Worked example: mean nearest-neighbour distance and minimum direct gap of sheets that contain molybdenum

The table below lists the mean nearest-neighbour distance and minimum direct gap of 12 sheets that contain molybdenum, all calculated with PBE+D3(BJ) in VASP.

| crystal | form | mean nearest-neighbour distance (Å) | minimum direct gap (eV) |
|---|---|---|---|
| MoTe2 | turned 180°, Te over Mo | 2.7179 | 1.147 |
| WMoTe3S | 3 layers | 2.5635 | 0.535 |
| Mo2TeSe3 | 2 layers | 2.5604 | 0.993 |
| WMoSe4 | 4 layers | 2.5320 | 1.173 |
| MoSe2 | parallel, Se over Se | 2.5296 | 1.537 |
| Mo2TeS3 | single layer | 2.4507 | 1.514 |
| MoSeS | 5 layers | 2.4453 | 1.603 |
| W2Mo2Se3S5 | single layer | 2.4340 | 1.709 |
| W3MoTeS7 | 2 layers | 2.4276 | 1.231 |
| Mo2SeS3 | single layer | 2.4206 | 1.709 |
| MoS2 | parallel, S over S | 2.4007 | 1.774 |
| Ta2Mo2O11 | 2 layers | 1.8140 | 2.678 |

- Compare the minimum direct gap with the mean nearest-neighbour distance: where the first is larger, the second is usually smaller.
- MoSe2 and W3MoTeS7 go against this. The minimum direct gap is larger for MoSe2 (1.537 eV) than for W3MoTeS7 (1.231 eV), whereas the mean nearest-neighbour distance of MoSe2, 2.5296 Å, is larger than that of W3MoTeS7, 2.4276 Å.
- Of the crystals in the table, MoTe2 has the largest mean nearest-neighbour distance, 2.7179 Å, and Ta2Mo2O11 has the smallest, 1.8140 Å.